**Calculated volume per atom and lattice parameter c of crystals of space group P312 that contain aluminium**

With r2SCAN in VASP, the volume per atom and lattice parameter c were calculated for 7 crystals of space group P312 that contain aluminium, and the table collects the results. The mean atomic mass is not a result of the calculations but follows from the formula.

```json
[
  {"crystal": "TaNbAl10", "mean atomic mass (u)": 45, "volume per atom (Å³)": 15.9, "c (Å)": 8.9572},
  {"crystal": "NbAl10W", "mean atomic mass (u)": 46, "volume per atom (Å³)": 15.5, "c (Å)": 8.9189},
  {"crystal": "Al10WMo", "mean atomic mass (u)": 46, "volume per atom (Å³)": 15.1, "c (Å)": 8.8299},
  {"crystal": "TaAl10W", "mean atomic mass (u)": 53, "volume per atom (Å³)": 15.5, "c (Å)": 8.9018},
  {"crystal": "Al7Rh3WMo", "mean atomic mass (u)": 65, "volume per atom (Å³)": 14.6, "c (Å)": 8.3872},
  {"crystal": "TaAl7Rh3W", "mean atomic mass (u)": 72, "volume per atom (Å³)": 14.9, "c (Å)": 8.5809},
  {"crystal": "Al7Pt3WMo", "mean atomic mass (u)": 88, "volume per atom (Å³)": 15.0, "c (Å)": 8.4906}
]
```

At the extremes of lattice parameter c stand TaNbAl10 with 8.9572 Å and Al7Rh3WMo with 8.3872 Å. The volume per atom and the lattice parameter c tend to increase together across the table. An exception is Al7Pt3WMo: its volume per atom is larger than that of TaAl7Rh3W (15.0 Å³ against 14.9 Å³), yet its lattice parameter c is smaller (8.4906 Å against 8.5809 Å). Among the crystals, 3 contain molybdenum. Their mean lattice parameter c is 8.5692 Å, that of the others 8.8397 Å.